A table of bulk modulus and Young's modulus for crystals of three elements

The values in the table below are the bulk modulus and Young's modulus of 12 crystals of three elements, calculated with SevenNet-0 using SevenNet 0.13.0. The mean atomic mass is listed only for reference, since it follows from the formula rather than from the calculations.

\begin{tabular}{lrrr}
\hline
crystal & bulk modulus (GPa) & Young's modulus (GPa) & mean atomic mass (u) \\
\hline
GaAlN2 (P3m1) & 190.3 & 249 & 31.2 \\
MnFe2Co (P3m1) & 167.8 & 220 & 56.4 \\
YInN2 (Imm2) & 154.9 & 202 & 57.9 \\
GeSn2N4 (R3m) & 160.5 & 194 & 52.3 \\
Co6PdIr3 (Pm) & 217.8 & 186 & 103.7 \\
FeCo4Ni (P3m1) & 130.6 & 160 & 58.4 \\
ZrTaSi4 (Pmma) & 155.1 & 140 & 64.1 \\
Nb5VNi2 (P-4m2) & 180.8 & 112 & 79.1 \\
RbAlO2 (Pna2\_1) & 58.0 & 79 & 36.1 \\
V4AlSe8 (F-43m) & 54.4 & 70 & 66.3 \\
In7Ni4Sb (R3m) & 76.8 & 55 & 96.7 \\
Na3ICl2 (C2/c) & 18.1 & 26 & 44.5 \\
\hline
\end{tabular}

No crystal in the table has a Young's modulus above that of GaAlN2, which is 249 GPa, or below that of Na3ICl2, which is 26 GPa. The Young's modulus follows the bulk modulus fairly well, in the sense that crystals whose bulk modulus is higher mostly have a higher Young's modulus too. Nb5VNi2 and YInN2 go against the trend. With a bulk modulus of 180.8 GPa, Nb5VNi2 lies above YInN2 at 154.9 GPa, while its Young's modulus is lower, at 112 GPa against 202 GPa. The same happens with Co6PdIr3 and MnFe2Co. At 217.8 GPa, Co6PdIr3 has a higher bulk modulus than MnFe2Co (167.8 GPa), but its Young's modulus (186 GPa) is still lower than that of MnFe2Co (220 GPa).